Crystals that contain yttrium: transverse speed of sound and shear modulus

The table lists transverse speed of sound and shear modulus for 13 crystals that contain yttrium. All values were calculated with PET-MAD-S 1.6 in UPET.

| crystal | structure | transverse speed of sound (km/s) | shear modulus (GPa) |
|---|---|---|---|
| YSc2N3 | Immm | 5.38 | 142 |
| YSc4InN6 | Cmmm | 5.06 | 136 |
| LuY3N4 | Pm-3m | 4.21 | 127 |
| Y2ScInN4 | Pmmm | 4.39 | 117 |
| YHfC2 | R-3m | 3.54 | 106 |
| ThY3N4 | Pm-3m | 3.76 | 106 |
| YB6 | Pm-3m | 5.01 | 95 |
| YInN2 | R-3m | 3.45 | 85 |
| YHfRu2 | P4/mmm | 2.37 | 60 |
| Y2GaBP4 | Pm | 3.63 | 52 |
| Ba4Y2ScInSe10 | Cm | 2.00 | 21 |
| Y4P2S3 | P-43m | 1.97 | 12 |
| YCuS2 | I-42d | 1.43 | 8 |

There is a tendency here. Crystals with a higher shear modulus usually have a higher transverse speed of sound. Compare LuY3N4 with YB6. LuY3N4 has the higher shear modulus (127 GPa against 95 GPa), but its transverse speed of sound is lower (4.21 km/s against 5.01 km/s). YInN2 against Y2GaBP4 is likewise an exception. Shear modulus: 85 GPa for YInN2, 52 GPa for Y2GaBP4. Transverse speed of sound: 3.45 km/s for YInN2, 3.63 km/s for Y2GaBP4. So YInN2 has the higher shear modulus but the lower transverse speed of sound.